Crystals of four elements: Young's modulus, minimum optical phonon frequency and Debye temperature

The table below lists the Young's modulus, minimum optical phonon frequency and Debye temperature of 12 crystals of four elements, calculated with MACE-MPA-0 in MACE.

```
crystal,Young's modulus (GPa),min. optical phonon at Γ (cm⁻¹),elastic Debye temperature (K)
Ta2NbSi4Ge2 (C2),333.7,114,523.6
SrZrAl2O6 (P4/mmm),303.9,-211,733.8
TiCo3Ru3Mo (P-4m2),265.6,120,453.2
CuAgIrRu (P3m1),170.5,49,300.5
TiInH2O4 (Pm),153.7,134,546.4
CaTiSeO2 (P4/mmm),142.8,-288,485.9
Ni2PtRuGe4 (Pm),136.1,76,310.1
CdCu2SnO4 (P-3m1),69.3,31,282.3
CsCa4AsO3 (P-6m2),39.7,-30,254.6
RbCa4AsO3 (P-6m2),32.9,-45,243.3
CsGeI2Br (P4/mmm),29.0,-118,155.8
AlIn3Sb3N (P3m1),15.4,24,110.0
```

Taken as a whole, the table shows a tendency for the Debye temperature to be higher in crystals whose Young's modulus is higher. For TiCo3Ru3Mo (Young's modulus 265.6 GPa, Debye temperature 453.2 K) and TiInH2O4 (Young's modulus 153.7 GPa, Debye temperature 546.4 K), the tendency fails: the higher Young's modulus belongs to TiCo3Ru3Mo, yet its Debye temperature is lower. Averaged over the 3 crystals that contain titanium, the Debye temperature is 495.2 K, compared with 323.8 K for the rest.

In the table of phonon frequencies, a negative value stands for an imaginary frequency. It indicates that the structure is not stable in this form.